## Crystals that contain silicon: calculated elastic constant C44, longitudinal speed of sound and transverse speed of sound

The table below lists the elastic constant C44, longitudinal speed of sound and transverse speed of sound of 6 crystals that contain silicon, calculated at the MACE-MPA-0 level with MACE.

| crystal | structure | C44 (GPa) | longitudinal speed of sound (km/s) | transverse speed of sound (km/s) |
|---|---|---|---|---|
| LaTiSi | I4_1md | 28 | 4.56 | 2.2 |
| Cu2SiGeAs2S2 | R3m | 24 | 4.68 | 2.4 |
| ZnSiP2 | P-4m2 | 55 | 6.54 | 3.5 |
| ZrCo6Si3Ge3 | P-6m2 | 86 | 6.58 | 3.7 |
| Cu2HgSiSe4 | I-42m | 29 | 3.76 | 1.9 |
| V2MnSi | Heusler | 35 | 5.64 | 1.8 |

In general, a higher longitudinal speed of sound goes along with a higher transverse speed of sound in this set. For V2MnSi and LaTiSi the tendency does not hold. With 5.64 km/s, the longitudinal speed of sound of V2MnSi is higher than the 4.56 km/s of LaTiSi, yet its transverse speed of sound, 1.8 km/s, is lower than 2.2 km/s.